For 6 mercury-doped crystals, substitution energy, maximum atomic spin moment and gap between filled and empty levels were computed with r2SCAN+rVV10, using the unnamed code, and are collected below.

| crystal | crystal structure | defect | substitution energy (eV) | max. spin moment of an atom (μB) | gap between filled and empty levels (eV) |
|---|---|---|---|---|---|
| ScAl2In3N6 | P31m | Hg-doped, cell of 36 atoms | 3.76 | 0.20 | 0.0 |
| AlGa2In3N6 | Cm | Hg-doped, cell of 36 atoms | 4.66 | 0.22 | 0.0 |
| SrAlGaS4 | P4/nbm | Hg-doped, cell of 28 atoms | 4.70 | 0.13 | 0.0 |
| In2Si2O7 | C2/m | Hg-doped, cell of 33 atoms | 5.34 | 0.21 | 0.3 |
| Ga4CdO7 | C2/c | Hg-doped, cell of 24 atoms | 6.31 | 0.47 | 0.5 |
| CaAl2O4 | P2_1/m | Hg-doped, cell of 56 atoms | 11.17 | 0.26 | 0.8 |

There is a general tendency for a larger maximum atomic spin moment to come with a larger gap between filled and empty levels. Not every pair follows the tendency. The maximum atomic spin moment of Hg-doped AlGa2In3N6 is larger than that of Hg-doped In2Si2O7 (0.22 μB versus 0.21 μB), while its gap between filled and empty levels of 0.0 eV is smaller than the 0.3 eV of Hg-doped In2Si2O7. The largest maximum atomic spin moment in the table belongs to Hg-doped Ga4CdO7 (0.47 μB), the smallest maximum atomic spin moment to Hg-doped SrAlGaS4 (0.13 μB). Averaged over the 3 crystals that contain oxygen, the maximum atomic spin moment is 0.31 μB. The remaining crystals average 0.18 μB.

These are neutral defects, with energies given for exchange of atoms with the pure elements.